With VASP 6.6.1, the density, formation energy and band gap were computed at the PBE level for 6 crystals of space group P-3m1 that contain oxygen, which are collected in the following table.

```
crystal     density (g/cm³)  formation energy (eV/atom)  band gap (eV)
SrNbAl2O6               4.6                       -2.61           0.00
TiSiO4                  1.9                       -2.86           3.23
Cs3Ta2NbO9              7.8                       -2.35           1.66
Ba3Ta2CdO9              7.6                       -2.76           3.50
LuScO3                  7.4                       -3.51           3.62
MgCu2SiO4               4.6                       -1.33           0.00
```

The formation energy and the band gap largely run in opposite directions: the larger the band gap, the lower the formation energy in most cases. An exception to this tendency is Cs3Ta2NbO9: its band gap is larger than that of SrNbAl2O6 (1.66 eV against 0.00 eV), yet its formation energy is higher (-2.35 eV/atom against -2.61 eV/atom).